### Iodine-doped crystals that contain sulfur: change in volume per atom and distance to the site's neighbours

This report covers 8 iodine-doped crystals that contain sulfur. Their change in volume per atom and distance to the site's neighbours were obtained from PET-OMat-S+D3(BJ) calculations carried out with UPET.

| crystal | crystal structure | defect | change in volume (%) | mean distance to neighbours (Å) |
|---|---|---|---|---|
| Hf2PtS6 | P-3m1 | I-doped, cell of 36 atoms | 2.3 | 2.910 |
| Sb2AsS2 | C2/m | I-doped, cell of 30 atoms | 3.2 | 2.966 |
| CaLa2S4 | I-42d | I-doped, cell of 28 atoms | 2.4 | 3.214 |
| SnSeS | P2_1/m | I-doped, cell of 24 atoms | 2.6 | 3.045 |
| ZrHfS4 | P-3m1 | I-doped, cell of 36 atoms | 1.7 | 2.961 |
| Zn3TeSeS | P3m1 | I-doped, cell of 24 atoms | 3.1 | 2.798 |
| Pt3SnSe2S6 | P3m1 | I-doped, cell of 36 atoms | 1.5 | 2.675 |
| La4Te3S3 | R3m | I-doped, cell of 30 atoms | -0.3 | 3.218 |

We looked for a trend between the distance to the site's neighbours and the change in volume per atom here and found none worth stating. The mean distance to the site's neighbours is 2.839 Å among the 3 crystals that contain selenium and 3.054 Å among the rest. The largest distance to the site's neighbours belongs to I-doped La4Te3S3 (3.218 Å), the smallest distance to the site's neighbours to I-doped Pt3SnSe2S6 (2.675 Å).